### Data set of formation energy and volume per atom for crystals of space group R3m

Each row of the table is one of 9 crystals of space group R3m, and the columns give the formation energy and volume per atom. All values come from calculations with optB88-vdW, run in CP2K.

```
crystal     formation energy (eV/atom)  volume per atom (Å³)
ZnSiS3                         -0.6182                 19.21
Al6GaBiAs6                     -0.4795                 24.93
Cd3Pt2Sn                       -0.2597                 22.83
GeBi2Te4                       -0.2042                 34.76
TaS2                           -1.3081                 19.74
ScInAsCl                       -1.0419                 30.06
Ga2In3As5                      -0.2424                 27.70
Sb2TeSe2                       -0.2159                 30.41
ZnGeN2                         -0.1056                 12.10
```

The largest volume per atom in the table belongs to GeBi2Te4, at 34.76 Å³. The smallest belongs to ZnGeN2, at 12.10 Å³. In this table, the volume per atom and the formation energy show no clear relation to each other. ScInAsCl and Sb2TeSe2 have nearly the same volume per atom (30.06 Å³ and 30.41 Å³), but clearly different values of the formation energy: -1.0419 eV/atom and -0.2159 eV/atom.